### Computed volume per atom and density for crystals that contain yttrium

I calculated the volume per atom and density of 12 crystals that contain yttrium with MACE-MPA-0 in MACE 0.3.16, and the table below lists the results. I took the mean atomic mass from the formula, not from the calculations.

```
crystal      structure  volume per atom (Å³)  mean atomic mass (u)  density (g/cm³)
YScN2           P4/nmm                 13.27                  40.5             5.06
LaY7H8O8          P4mm                 12.91                  37.4             4.81
YInGeSe4         I-4m2                 25.94                  84.6             5.42
La5YO9              Cm                 16.12                  61.8             6.37
Ce2LuYO6            Pm                 14.41                  64.0             7.38
Y3InAs2Br6        Fmmm                 31.71                  84.2             4.41
YSc3In2N6         C2/m                 12.55                  44.8             5.93
Na3Y2ScO6         C2/m                 13.58                  32.3             3.95
YCuO2             R-3m                 15.91                  46.1             4.81
Y2TiCoO6        P4/mmm                 11.53                  38.1             5.48
Rb2Y2S3O            Pm                 25.66                  57.6             3.73
LaY3Si6N8O6         Cm                 12.26                  32.6             4.42
```

The volume per atom runs from 11.53 Å³ for Y2TiCoO6 up to 31.71 Å³ for Y3InAs2Br6. Crystals with a higher mean atomic mass mostly have a larger volume per atom as well, though not in every case. I note YSc3In2N6 as an exception. Against Na3Y2ScO6, it has the higher mean atomic mass (44.8 u against 32.3 u), while its volume per atom is smaller (12.55 Å³ against 13.58 Å³). Mean volume per atom: 23.40 Å³ over the 3 crystals that contain indium, 15.07 Å³ over all others.